**Calculated gap between filled and empty levels, change in volume per atom, distance to the site's neighbours and substitution energy for antimony-doped crystals that contain oxygen**

For each of 7 antimony-doped crystals that contain oxygen, the table gives the gap between filled and empty levels, change in volume per atom, distance to the site's neighbours and substitution energy as calculated with r2SCAN+D3(BJ)-ATM in the unnamed code.

| crystal | crystal structure | defect | gap between filled and empty levels (eV) | change in volume (%) | mean distance to neighbours (Å) | substitution energy (eV) |
|---|---|---|---|---|---|---|
| In2Si2O7 | Fd-3m | Sb-doped, cell of 44 atoms | 0.000 | 4.164 | 1.9601 | 5.99 |
| GeSnO4 | Cmmm | Sb-doped, cell of 24 atoms | 0.000 | 5.095 | 2.0379 | 1.78 |
| SiO2 | P4_2/mnm | Sb-doped, cell of 24 atoms | 0.000 | 8.861 | 2.0267 | 8.38 |
| ZrO2 | P2_1/c | Sb-doped, cell of 48 atoms | 0.515 | 0.618 | 2.2041 | 8.06 |
| Hf3TiO8 | P-43m | Sb-doped, cell of 48 atoms | 0.631 | 1.279 | 2.0148 | 7.31 |
| Al4Bi2O9 | Pbam | Sb-doped, cell of 30 atoms | 3.180 | -0.525 | 2.1033 | -0.19 |
| LiTaO3 | R3c | Sb-doped, cell of 70 atoms | 4.392 | -0.187 | 1.9821 | 5.46 |

Where the gap between filled and empty levels is larger, the change in volume per atom is mostly smaller. The tendency does not hold for Sb-doped Hf3TiO8 and Sb-doped ZrO2. With 0.631 eV against 0.515 eV, Sb-doped Hf3TiO8 has the larger gap between filled and empty levels, but its change in volume per atom, 1.279 %, is larger than that of Sb-doped ZrO2, 0.618 %.

The defects carry no charge, and each energy is for exchange of atoms with the pure elements.